Results for band gaps of crystals of space group I-42m

This table contains 8 crystals of space group I-42m. Their band gaps were computed in VASP with revTPSS. Before the values were calculated, the structures were relaxed with PBEsol. The mean atomic mass is included for reference and follows from the formula rather than from the calculations.

| crystal | mean atomic mass (u) | band gap (eV) |
|---|---|---|
| ZrHf3O8 | 62.9 | 4.542 |
| Hf3TiO8 | 59.3 | 3.568 |
| HfAl2PbO6 | 53.6 | 2.362 |
| In4AsP3 | 78.4 | 0.527 |
| In4SbP3 | 84.2 | 0.354 |
| In4BiP3 | 95.1 | 0.000 |
| SrCaPb2S6 | 73.4 | 0.000 |
| BaSrPb2S6 | 83.2 | 0.000 |

A steady fall of the band gap is found down the group in the series In4AsP3 0.527 eV, In4SbP3 0.354 eV, In4BiP3 0.000 eV. Crystals with a larger band gap tend to have a lower mean atomic mass. This tendency is not followed by ZrHf3O8 and HfAl2PbO6. Although ZrHf3O8 has the larger band gap (4.542 eV, compared with 2.362 eV for HfAl2PbO6), its mean atomic mass of 62.9 u is higher than the 53.6 u of HfAl2PbO6. The mean band gap is 3.491 eV for the 3 crystals that contain oxygen and 0.176 eV for all others.